### A table of films that contain silicon with their electron affinity, band gap and ionisation energy

In the table, 9 films that contain silicon appear with their electron affinity, band gap and ionisation energy. Each value was calculated with r2SCAN in VASP.

| crystal | crystal structure | film | electron affinity (eV) | band gap (eV) | ionisation energy (eV) |
|---|---|---|---|---|---|
| Cs2SiF6(110) | Fm-3m | 12.5 Å | 0.697 | 7.479 | 8.18 |
| Ba2Si(111) | antifluorite | 4.6 Å | 1.720 | 0.387 | 2.11 |
| Si3Ge(100) | Pmn2_1 | 3.9 Å, H-capped | 2.533 | 3.228 | 5.76 |
| HfSiC2(11-20) | P3m1 | 6.7 Å | 2.422 | 1.406 | 3.83 |
| BeSiAs2(110) | I-42d | 3.8 Å | 4.335 | 1.518 | 5.85 |
| SiGe4(100) | C2/m | 5.7 Å, H-capped | 3.101 | 2.020 | 5.12 |
| SrGaSiH(11-20) | P3m1 | 4.2 Å | 3.105 | 0.810 | 3.92 |
| Al2SiGeO7(010) | Cm | 3.9 Å | 4.158 | 1.810 | 5.97 |
| SiGe3(010) | Imm2 | 13.1 Å, H-capped | 3.675 | 0.710 | 4.38 |

In this table, the ionisation energy and the electron affinity showed no clear relation to each other. A useful comparison was that of Si3Ge(100) with BeSiAs2(110). Their ionisation energies of 5.76 eV and 5.85 eV were almost equal, while their electron affinities of 2.533 eV and 4.335 eV were not. Of all entries, BeSiAs2(110) had the largest electron affinity (4.335 eV) and Cs2SiF6(110) the smallest electron affinity (0.697 eV).